We calculated the layer spacing and energy above the bulk of 13 sheets that contain oxygen with SevenNet-0+D3(BJ), using SevenNet, and collected the results in the table below.

| crystal | form | layer spacing (Å) | energy above the bulk (J/m²) |
|---|---|---|---|
| AlGaO3 | 3 layers | 6.7840 | 1.22 |
| In2Cd2O5 | 2 layers | 12.4582 | 0.39 |
| CaCdH4O4 | 3 layers | 4.6772 | 0.42 |
| TeO2 | 2 layers | 5.9491 | 0.61 |
| Sn3PbO4 | 2 layers | 4.8408 | 0.49 |
| Mg2H2O3 | 2 layers | 7.3781 | 0.41 |
| H3OF | 2 layers | 3.1534 | 0.23 |
| ZnSn7O8 | 2 layers | 4.6807 | 0.42 |
| AlHO2 | 2 layers | 5.9634 | 1.19 |
| CaH2O2 | 2 layers | 4.7235 | 0.49 |
| BiClO | 3 layers | 7.3838 | 0.42 |
| MgH2O2 | 3 layers | 4.7102 | 0.51 |
| Ge2CO2 | 2 layers | 6.0808 | 0.50 |

The layer spacing does not follow the energy above the bulk in any clear way. Of all entries, AlGaO3 has the highest energy above the bulk (1.22 J/m²) and H3OF the lowest energy above the bulk (0.23 J/m²).